# Table of lattice parameter a and birefringence for crystals of space group R3 that contain oxygen

The table lists the lattice parameter a and birefringence of 12 crystals of space group R3 that contain oxygen, as calculated with PBEsol in VASP 6.6.1.

| crystal | a (Å) | birefringence, extraordinary less ordinary index |
|---|---|---|
| ZnCdSiGeO6 | 4.967 | 0.0097 |
| Al3InO6 | 4.965 | -0.0287 |
| YGa3O6 | 5.195 | -0.0527 |
| ScGaIn2O6 | 5.347 | -0.0571 |
| LuAl2InO6 | 5.170 | -0.0594 |
| Lu2GaInO6 | 5.423 | -0.0704 |
| YAlGaInO6 | 5.278 | -0.0714 |
| Lu2ScAlO6 | 5.462 | -0.0724 |
| LaY2AlO6 | 5.618 | -0.1234 |
| CaAlSnBO6 | 5.054 | -0.1499 |
| Ti2ZnCdO6 | 5.164 | -0.2158 |
| Na2GeTeO6 | 5.135 | -0.2328 |

Of the listed crystals, LaY2AlO6 has the largest lattice parameter a, at 5.618 Å, and Al3InO6 the smallest, at 4.965 Å. The birefringence and the lattice parameter a do not appear to be related in any clear way here. The 3 crystals that contain yttrium have a mean lattice parameter a of 5.364 Å, against 5.187 Å for the remaining crystals.